Calculated with PBEsol in VASP, the volume per atom, density, band gap and isotopically pure lattice thermal conductivity at 300 K of 9 crystals that contain sulfur are collected in the table below.

| crystal | structure | volume per atom (Å³) | density (g/cm³) | band gap (eV) | lattice thermal conductivity at 300 K, single isotopes (W/(m K)) |
|---|---|---|---|---|---|
| LiGeBS4 | I-4 | 18.703 | 2.773 | 2.5 | 8.19 |
| Be8Se5S3 | I-4m2 | 15.860 | 3.685 | 2.3 | 80.11 |
| MgZn2S3 | R3m | 20.298 | 3.426 | 2.3 | 16.33 |
| KYS2 | R-3m | 25.055 | 3.183 | 2.2 | 4.98 |
| Zn2AlCuS4 | I-42m | 18.663 | 3.887 | 1.7 | 15.83 |
| AlCuSeS | I2_12_12_1 | 19.627 | 4.263 | 1.3 | 5.97 |
| Cd3TeS2 | I-4m2 | 27.692 | 5.287 | 0.5 | 4.57 |
| Cd3TeSeS | Imm2 | 28.943 | 5.506 | 0.4 | 4.35 |
| Hg3Se2S | P3m1 | 27.852 | 7.868 | 0.0 | 0.73 |

The volume per atom and the isotopically pure lattice thermal conductivity at 300 K tend to move in opposite directions: crystals with a larger volume per atom mostly show a lower isotopically pure lattice thermal conductivity at 300 K. An exception is MgZn2S3 against LiGeBS4: MgZn2S3 has the larger volume per atom of the two (20.298 Å³ against 18.703 Å³), yet its isotopically pure lattice thermal conductivity at 300 K of 16.33 W/(m K) is higher than that of LiGeBS4 (8.19 W/(m K)). At 80.11 W/(m K), the isotopically pure lattice thermal conductivity at 300 K of Be8Se5S3 is the highest in the set. That of Hg3Se2S, 0.73 W/(m K), is the lowest.

These results do not show whether each crystal can be made. Some are known only on paper.